VASP 6.6.1 calculations at the PBE+D4 level gave the volume per atom, minimum optical phonon frequency and band gap of 6 crystals that contain magnesium shown in the table.

\begin{tabular}{lrrrr}
\hline
crystal & structure & volume per atom (Å³) & min. optical phonon at Γ (cm⁻¹) & band gap (eV) \\
\hline
MgCl2 & CdI2 type & 22.3 & 156.0 & 5.571 \\
Li2MgO2 & P-3m1 & 8.6 & 298.3 & 4.998 \\
MgBr2 & CdI2 type & 26.7 & 93.2 & 4.382 \\
MgI2 & CdI2 type & 33.7 & 66.4 & 3.492 \\
MgI2 & R-3m & 33.8 & 64.5 & 3.249 \\
MgZn & WC type & 18.1 & 134.2 & 0.000 \\
\hline
\end{tabular}

The largest volume per atom in the table is that of MgI2 (R-3m), 33.8 Å³, and the smallest is that of Li2MgO2, 8.6 Å³. There is a tendency for the volume per atom to be smaller in crystals whose minimum optical phonon frequency is higher. MgCl2 has a higher minimum optical phonon frequency than MgZn (156.0 cm⁻¹ against 134.2 cm⁻¹), but its volume per atom is larger (22.3 Å³ against 18.1 Å³). In the series MgCl2 22.3 Å³, MgBr2 26.7 Å³, MgI2 (CdI2 type) 33.7 Å³, one element is replaced by the next one down its group, and the volume per atom increases at every step. Measured band gaps are usually larger than those calculated with PBE+D4.